Calculated density of states near the Fermi level and mean nearest-neighbour distance of crystals of three elements

The density of states near the Fermi level and mean nearest-neighbour distance given here for 13 crystals of three elements are calculated values (PBEsol, GPAW 26.7.0).

| crystal | DOS within 0.2 eV of the Fermi level (states/eV per atom) | mean nearest-neighbour distance (Å) |
|---|---|---|
| TiWSi2 (Pmm2) | 0.402 | 2.6004 |
| K2WCl6 (Fm-3m) | 1.059 | 2.5893 |
| RuPbP2 (R3m) | 0.670 | 2.3399 |
| ScHfH4 (R-3m) | 0.213 | 2.0233 |
| TaNbP8 (P4/mmm) | 0.342 | 2.2937 |
| InSiB (P6_3/mmc) | 0.242 | 2.3667 |
| Ni2BrN (P-4m2) | 0.710 | 1.9929 |
| Si3Sn2C (P3m1) | 0.324 | 2.2567 |
| YAuPb (half-Heusler) | 0.079 | 2.9148 |
| In2PN (P3m1) | 0.128 | 2.2632 |
| V2AlCu (P3m1) | 1.020 | 2.6145 |
| Al4Ni3Pt (Cmmm) | 0.399 | 2.5066 |
| NbCo6W (P4/mmm) | 0.951 | 2.5065 |

In this set of crystals, the density of states near the Fermi level does not follow the mean nearest-neighbour distance in any clear way. For RuPbP2 and InSiB, the mean nearest-neighbour distance differs only slightly (2.3399 Å against 2.3667 Å), whereas the density of states near the Fermi level differs considerably (0.670 states/eV per atom against 0.242 states/eV per atom). Of the crystals in the table, K2WCl6 has the highest density of states near the Fermi level (1.059 states/eV per atom) and YAuPb the lowest density of states near the Fermi level (0.079 states/eV per atom).